Using SIESTA, I obtained the band gap and ionisation energy of 7 films that contain tin at the vdW-DF-cx level. These calculated values are listed in the table. The structures used here had been relaxed with PBEsol in advance.

```
crystal	crystal structure	film	band gap (eV)	ionisation energy (eV)
RbSn3(0001)	P6_3/mmc	5.4 Å	0.56	3.2
SnPb4Se5(110)	I4/mmm	12.1 Å	0.79	4.2
SnPbSeS(11-20)	R3m	8.4 Å	0.92	4.4
SnC(11-20)	wurtzite	3.5 Å, H-capped	3.88	5.5
Cs2SnBr6(111)	Fm-3m	18.7 Å	1.40	6.0
CdSnO3(0001)	R-3	5.0 Å	2.03	6.1
Cs2SnCl6(110)	Fm-3m	14.6 Å	2.57	7.1
```

In this set, the ionisation energy is highest for Cs2SnCl6(110) and lowest for RbSn3(0001), at 7.1 eV and 3.2 eV respectively. I observe a general tendency for the ionisation energy to be higher in crystals whose band gap is larger, with some exceptions. I find a departure from this tendency in SnC(11-20) and CdSnO3(0001). The band gap is 3.88 eV for SnC(11-20) and 2.03 eV for CdSnO3(0001), so it is larger for SnC(11-20), yet the ionisation energy of SnC(11-20), 5.5 eV, is lower than the 6.1 eV of CdSnO3(0001).